For 9 films that contain vanadium, the work function, surface energy and mean nearest-neighbour distance were calculated with PBEsol, using the unnamed plane-wave code, and are listed in the table.

| crystal | crystal structure | film | work function (eV) | surface energy (J/m²) | mean nearest-neighbour distance (Å) |
|---|---|---|---|---|---|
| VGaC2(11-20) | P3m1 | 6.7 Å | 4.17 | 1.26 | 1.8634 |
| VWO4(100) | Cmmm | 13.2 Å | 4.61 | 0.98 | 1.8808 |
| Nb2VWO8(010) | Cmm2 | 6.8 Å | 5.01 | 0.98 | 1.9201 |
| HfVN2(11-20) | P-6m2 | 7.1 Å | 2.92 | 1.67 | 1.9919 |
| V3Al2WC2(11-20) | P3m1 | 4.4 Å | 4.11 | 2.99 | 2.1223 |
| VAlCo2(110) | Heusler | 4.0 Å | 4.74 | 2.38 | 2.2985 |
| VCrAs2(010) | Pmc2_1 | 12.3 Å | 3.45 | 2.45 | 2.3590 |
| VW2Si6(010) | C2/m | 6.7 Å | 4.35 | 2.50 | 2.5151 |
| VRh8(110) | I4/mmm | 11.3 Å | 4.99 | 2.68 | 2.5915 |

On the whole, the surface energy and the mean nearest-neighbour distance rise together: a higher surface energy mostly goes with a larger mean nearest-neighbour distance. The trend does not hold for V3Al2WC2(11-20) and VCrAs2(010). Although V3Al2WC2(11-20) has a higher surface energy (2.99 J/m² versus 2.45 J/m²), its mean nearest-neighbour distance is smaller, at 2.1223 Å compared with 2.3590 Å.